## Record of volume per atom, maximum zone-centre phonon frequency without LO shift and Debye temperature for crystals of three elements

Runs in SevenNet 0.13.0 with SevenNet-l3i5 gave the volume per atom, maximum zone-centre phonon frequency without LO shift and Debye temperature of the 15 crystals of three elements listed in the table.

| crystal | volume per atom (Å³) | max. phonon at Γ, no LO shift (cm⁻¹) | elastic Debye temperature (K) |
|---|---|---|---|
| TaIrO4 (Cmmm) | 11.459 | 752.6 | 407.83 |
| Zn2Cd5O7 (C2/m) | 12.717 | 437.3 | 340.02 |
| NiAuSn2 (P3m1) | 20.303 | 232.4 | 180.82 |
| HfTiCl6 (Fm-3m) | 30.177 | 370.7 | 277.66 |
| Ni5SiAs (P4/mmm) | 12.015 | 291.5 | 394.45 |
| Ni2SiGe (Pmn2_1) | 12.864 | 349.8 | 365.00 |
| GeSb2O6 (R3) | 13.899 | 677.4 | 320.42 |
| YSc2N3 (Immm) | 12.696 | 555.1 | 707.24 |
| Ta2AlRu3 (P4/mmm) | 15.247 | 371.1 | 213.78 |
| Sc3CuO (Pm-3m) | 16.165 | 391.1 | 406.08 |
| Sc2ZnO4 (R3m) | 12.605 | 622.2 | 528.40 |
| Zn5Te4Se (I-4m2) | 28.324 | 190.8 | 211.32 |
| MgRuO3 (R-3) | 10.819 | 598.8 | 444.83 |
| AlAgAu (R3m) | 17.290 | 301.0 | 169.85 |
| Cd4PbS5 (C2/m) | 22.034 | 250.5 | 246.81 |

The table showed a tendency for the volume per atom to be smaller in crystals whose Debye temperature was higher. Against this tendency, the volume per atom of HfTiCl6 (30.177 Å³) was larger than that of AlAgAu (17.290 Å³), even though HfTiCl6 had the higher Debye temperature (277.66 K against 169.85 K). At the top of the range for Debye temperature stood YSc2N3 with 707.24 K, and at the bottom stood AlAgAu with 169.85 K.